### Calculated lattice parameter c and formation energy of crystals of space group P-4m2 that contain tellurium

Listed below are 8 crystals of space group P-4m2 that contain tellurium together with their lattice parameter c and formation energy, as calculated with PBE+D3(BJ) in Quantum ESPRESSO.

```
crystal    c (Å)  formation energy (eV/atom)
Cd2TeSe     6.27                     -0.4285
InCuTe2     5.82                     -0.0515
NaLiHgTe2   6.72                     -0.4887
HgCdTe2     6.53                     -0.1958
KNaHgTe2    6.87                     -0.4058
ZnCdTe2     6.35                     -0.3417
NaAgHgTe2   6.88                     -0.2241
MgCdTe2     6.43                     -0.5664
```

In this table, the formation energy and the lattice parameter c show no clear relation to each other. Averaged over the 3 crystals that contain sodium, the lattice parameter c is 6.82 Å, compared with 6.28 Å for the remaining ones. The lattice parameter c is largest for NaAgHgTe2 (6.88 Å) and smallest for InCuTe2 (5.82 Å).